# Table of surface energy and mean nearest-neighbour distance for films with (110) faces that contain tungsten

Calculated values of surface energy and mean nearest-neighbour distance for 11 films with (110) faces that contain tungsten follow. Method: EAM, program: LAMMPS 22 Jul 2025.

| crystal | crystal structure | film | surface energy (J/m²) | mean nearest-neighbour distance (Å) |
|---|---|---|---|---|
| W2Mo(110) | Cmme | 3.8 Å | 2.88 | 2.63 |
| W4Mo(110) | C2/m | 12.7 Å | 2.87 | 2.70 |
| TiW6(110) | C2/m | 4.3 Å | 2.68 | 2.67 |
| Re2W5(110) | C2/m | 12.9 Å | 2.62 | 2.65 |
| Ta2W2Mo3(110) | C2/m | 13.1 Å | 2.61 | 2.71 |
| W4Mo3(110) | I4/mmm | 6.7 Å | 2.41 | 2.71 |
| W3Mo2(110) | I4/mmm | 4.4 Å | 2.40 | 2.69 |
| CuPt2W(110) | P4/mmm | 3.9 Å | 2.32 | 2.67 |
| TaWMo(110) | I4mm | 11.2 Å | 2.23 | 2.73 |
| TaW(110) | CsCl type | 4.6 Å | 2.18 | 2.75 |
| Ta2W(110) | P4/mmm | 4.6 Å | 2.09 | 2.75 |

- As a rule, the entries with larger mean nearest-neighbour distances show lower surface energies.
- Compare Ta2W2Mo3(110) with CuPt2W(110): mean nearest-neighbour distance 2.71 Å and 2.67 Å, surface energy 2.61 J/m² and 2.32 J/m². Here the larger mean nearest-neighbour distance comes with the higher surface energy.
- W4Mo(110) is another exception. Its mean nearest-neighbour distance is larger than that of Re2W5(110) (2.70 Å against 2.65 Å), yet its surface energy is higher than that of Re2W5(110) (2.87 J/m² against 2.62 J/m²).